# Calculated bulk modulus, volume per atom and shear modulus of crystals of space group Cmmm

Using PBEsol as implemented in VASP, we obtain the bulk modulus, volume per atom and shear modulus of 6 crystals of space group Cmmm, shown in the table.

```
crystal,bulk modulus (GPa),volume per atom (Å³),shear modulus (GPa)
TiAl2,114.84,15.57,86
HfTa,151.42,19.19,37
SnTeO4,171.57,13.34,66
Y3AlN4,172.44,13.00,104
VGaO4,201.20,9.85,92
TaMo,246.03,16.36,86
```

Crystals with a larger volume per atom tend to have a lower shear modulus, although the trend is not strict. Compared with SnTeO4, TaMo has a larger volume per atom (16.36 Å³ against 13.34 Å³) but a higher shear modulus (86 GPa against 66 GPa), contrary to the trend. The volume per atom ranges from 9.85 Å³ for VGaO4 to 19.19 Å³ for HfTa.